# Computed density of states near the Fermi level and work function for films with (110) faces

Calculations with LDA, carried out in GPAW 26.7.0, provide the density of states near the Fermi level and work function of the 6 films with (110) faces listed below. All crystal structures had been relaxed with PBEsol before the present calculations were made.

| crystal | crystal structure | film | DOS within 0.2 eV of the Fermi level (states/eV per atom) | work function (eV) |
|---|---|---|---|---|
| YCu(110) | CsCl type | 12.1 Å | 0.74 | 3.47 |
| WMoN(110) | I4_1md | 4.5 Å | 0.98 | 4.49 |
| HfRu(110) | CsCl type | 13.6 Å | 0.54 | 4.54 |
| Rh(110) | fcc | 6.7 Å | 1.83 | 4.89 |
| Ta(110) | bcc | 13.9 Å | 1.27 | 4.99 |
| Fe(110) | bcc | 3.9 Å | 1.41 | 5.20 |

Of the crystals in the table, Fe(110) has the largest work function, at 5.20 eV, and YCu(110) has the smallest, at 3.47 eV. As a rule, though not without exceptions, the crystals with the larger work function are also those with the higher density of states near the Fermi level. One exception is HfRu(110), compared with YCu(110). Although the work function of HfRu(110) is larger (4.54 eV against 3.47 eV), its density of states near the Fermi level (0.54 states/eV per atom) is lower than that of YCu(110) (0.74 states/eV per atom).